# Calculated volume per atom and effective electron mass for crystals of two elements

The table lists the volume per atom and effective electron mass of 7 crystals of two elements, calculated with PBEsol+D3(BJ) in VASP 6.6.1.

```
crystal  structure  volume per atom (Å³)  electron mass (mₑ)
BN        wurtzite                   5.8               0.406
Si3N4       P6_3/m                  10.3               0.495
GeC           P3m1                  11.9               0.422
CO2           Pnma                  14.2               0.781
SiO2           I-4                  15.5               0.559
ZnS       wurtzite                  18.7               0.178
BaF2      fluorite                  18.8               0.479
```

No consistent trend connects the volumes per atom to the effective electron masses in this set. No crystal in the table exceeds the effective electron mass of CO2, 0.781 mₑ, and none falls below that of ZnS, 0.178 mₑ.